Listed below are 8 crystals of three elements together with their volume per atom and minimum direct gap. These values were obtained from calculations with revTPSS performed in VASP 6.6.1. Values of the mean atomic mass were taken from the chemical formula and did not come from the calculations.

```
crystal           volume per atom (Å³)  mean atomic mass (u)  minimum direct gap (eV)
Pb2SeS (P4/mmm)                  27.98                   131                      0.3
Al2SbP (R3m)                     24.76                    52                      0.6
GaAl3As4 (Pmm2)                  22.93                    56                      1.5
ZnHgS2 (R3m)                     22.63                    83                      0.5
InAlN2 (R3m)                     13.09                    42                      0.3
Ca2GeO4 (I4/mmm)                 11.83                    31                      3.8
LuNbO4 (P-4m2)                   10.88                    55                      2.1
Al2GaN3 (I4/mmm)                  8.75                    28                      3.5
```

A tendency was apparent for the volume per atom to be smaller in crystals whose minimum direct gap was larger. This did not hold for Al2SbP and InAlN2. The minimum direct gap of Al2SbP, 0.6 eV, exceeded that of InAlN2, 0.3 eV, but the volume per atom of Al2SbP was larger, at 24.76 Å³ against 13.09 Å³.